Listed below are 7 crystals that contain silver together with their net spin moment per atom and volume per atom. These values were obtained from PBE+U calculations in VASP 6.6.1.

| crystal | structure | net moment per atom (μB) | volume per atom (Å³) |
|---|---|---|---|
| Eu2Ag8As | Amm2 | 1.292 | 22.51 |
| SrVAgF6 | P-31c | 0.222 | 16.48 |
| CrInAg2F7 | Imma | 0.357 | 15.65 |
| CoAg4O3 | Cc | 0.374 | 15.05 |
| Sr4V2AgO9 | Fmm2 | 0.069 | 14.09 |
| NiAg3B2O6 | P2_1/c | 0.168 | 11.94 |
| V2CuAgO6 | Cmcm | 0.000 | 10.53 |

The data indicate that net spin moment per atom and volume per atom tend to increase together. A larger net spin moment per atom is mostly accompanied by a larger volume per atom. This does not hold for CoAg4O3 and SrVAgF6. The net spin moment per atom is 0.374 μB for CoAg4O3 and 0.222 μB for SrVAgF6, whereas the volume per atom is 15.05 Å³ for CoAg4O3 and 16.48 Å³ for SrVAgF6, so that the volume per atom of CoAg4O3 is smaller. For the 4 crystals in the table that contain oxygen, the mean volume per atom amounts to 12.90 Å³. The remaining crystals average 18.21 Å³. Of the crystals in the table, Eu2Ag8As has the largest volume per atom, at 22.51 Å³, and V2CuAgO6 has the smallest, at 10.53 Å³.